# Calculated minimum direct gap and formation energy for crystals that contain indium

Below are the calculated minimum direct gap and formation energy of 10 crystals that contain indium. The calculations used PBE+D3(BJ) as implemented in Quantum ESPRESSO 7.5. The mean atomic mass is not a result of the calculations, but follows directly from the chemical formula.

```
crystal    structure  minimum direct gap (eV)  mean atomic mass (u)  formation energy (eV/atom)
AlInCdS4         R3m                     0.84                 54.64                       −0.79
GaInS2        P6_3mc                     0.97                 62.17                       −0.63
InSb3S6          R3m                     0.42                 67.25                       −0.43
InS            P-6m2                     0.74                 73.44                       −0.60
InAuCl4         R-3m                     1.64                 75.60                       −0.65
Ga3InSe4          Cm                     0.56                 79.98                       −0.52
GaIn5Se5S       P3m1                     0.25                 89.23                       −0.49
InSb3Se6         R3m                     0.21                 95.39                       −0.33
In4Te2SeS         Cm                     0.24                103.19                       −0.38
In2TeSe           Cm                     0.21                109.05                       −0.36
```

On the whole, minimum direct gap and formation energy move in opposite directions here: where the minimum direct gap is larger, the formation energy is mostly lower. The comparison of GaInS2 with AlInCdS4 runs against the tendency: the minimum direct gap of GaInS2 is larger (0.97 eV against 0.84 eV), whereas its formation energy is higher (−0.63 eV/atom against −0.79 eV/atom). Averaged over the 5 crystals that contain selenium, the minimum direct gap is 0.29 eV, while the remaining crystals average 0.92 eV.